The 8 crystals that contain platinum considered here were each calculated with PW91, using SIESTA, and their shear modulus, Poisson's ratio and density are collected in the table.

\begin{tabular}{lrrrr}
\hline
crystal & structure & shear modulus (GPa) & Poisson's ratio & density (g/cm³) \\
\hline
Cu3Pt & Cu3Au type & 50.10 & 0.36 & 12.376 \\
Ti2Pt2SiGe & P-4m2 & 62.33 & 0.34 & 9.230 \\
Ga2Pt & antifluorite & 19.35 & 0.41 & 10.115 \\
LaZnPt2 & P4/mmm & 26.98 & 0.39 & 12.552 \\
ZnPt3 & Cu3Au type & 64.35 & 0.36 & 17.779 \\
Pt3Pb & Cu3Au type & 44.75 & 0.38 & 18.409 \\
LiPt3 & Cu3Au type & 79.13 & 0.31 & 16.832 \\
AgPt3 & Cu3Au type & 57.27 & 0.37 & 17.942 \\
\hline
\end{tabular}

On the whole, a higher shear modulus is accompanied by a lower Poisson's ratio. ZnPt3 and Ti2Pt2SiGe go against this tendency. ZnPt3 has the higher shear modulus of the two (64.35 GPa against 62.33 GPa). Yet its Poisson's ratio is higher: 0.36 against 0.34. The highest Poisson's ratio in the table belongs to Ga2Pt, with 0.41. At the other end of the range lies LiPt3, with 0.31. Volumes calculated with PW91 tend to be slightly larger than measured ones, so the densities come out slightly too low.